Ionisation energy, band gap and electron affinity of films that contain nitrogen

The table below lists the ionisation energy, band gap and electron affinity of 8 films that contain nitrogen. All values were calculated with PBE+D3 in CP2K 2026.2. The atomic positions and cell shapes were taken from an earlier relaxation with PBEsol.

```
crystal,crystal structure,film,ionisation energy (eV),band gap (eV),electron affinity (eV)
Si6Sb2N4O3(010),–,"8 Å, Sb at the surface",4.032,1.4,2.7
Mg2SiSnN4(100),I-4,9.4 Å,5.272,0.2,5.1
Al2PN(11-20),R3m,6.9 Å,5.297,1.4,3.9
InAlN2(11-20),P3m1,6.6 Å,5.460,1.2,4.2
AlGaAsN(11-20),R3m,3.6 Å,5.648,2.2,3.4
AlN(10-10),wurtzite,5.4 Å,5.665,2.6,3.1
Ge2SiN4(010),P2_1/m,7.6 Å,5.911,1.0,4.9
Ge3N4(0001),P6_3/m,6.2 Å,6.223,1.2,5.0
```

The largest band gap in the table was found for AlN(10-10) (2.6 eV), the smallest for Mg2SiSnN4(100) (0.2 eV). In most cases, a larger band gap was accompanied by a smaller electron affinity.

An exception to this tendency was AlGaAsN(11-20): its band gap was larger than that of Si6Sb2N4O3(010) (2.2 eV against 1.4 eV), yet its electron affinity was larger (3.4 eV against 2.7 eV). Among the crystals in the table, 4 contain aluminium. Their mean band gap was 1.9 eV, while that of the others was 0.9 eV.